For 12 films that contain cobalt, the net spin moment per atom and density of states near the Fermi level are given in the following table. The values were obtained from calculations with RPBE in GPAW 26.7.0. The structures were not relaxed in these calculations. They had already been relaxed with PBEsol.

```
crystal,crystal structure,film,net moment per atom (μB),DOS within 0.2 eV of the Fermi level (states/eV per atom)
AlCo3B2(010),–,"11 Å, Al at the surface",0.09,0.64
CoCu2(100),C2/m,6.1 Å,0.52,0.99
CoIr2(0001),CdI2 type,19.1 Å,0.59,1.25
ZnCo2Sn(110),P4/mmm,4.3 Å,0.65,1.25
CoW(11-20),WC type,4.0 Å,0.65,1.13
AlCo3Ag2(11-20),–,"8 Å, Al at the surface",0.82,0.72
CoAg(11-20),–,"8 Å, Ag at the surface",0.84,1.00
Co3CuAg2(11-20),–,"8 Å, Cu at the surface",0.85,0.95
Co3Ru2(001),–,"9 Å, Ru at the surface",0.91,1.39
Co3Ag2Pd(11-20),–,"8 Å, Pd at the surface",0.93,1.06
Co3Cu2(001),–,"9 Å, Cu at the surface",0.97,0.95
AlCo3(111),Cu3Au type,4.1 Å,1.09,1.08
```

The largest net spin moment per atom in the table is found for AlCo3(111) (1.09 μB), and the smallest net spin moment per atom for AlCo3B2(010) (0.09 μB). The net spin moment per atom does not follow the density of states near the Fermi level in any clear way for the crystals listed here.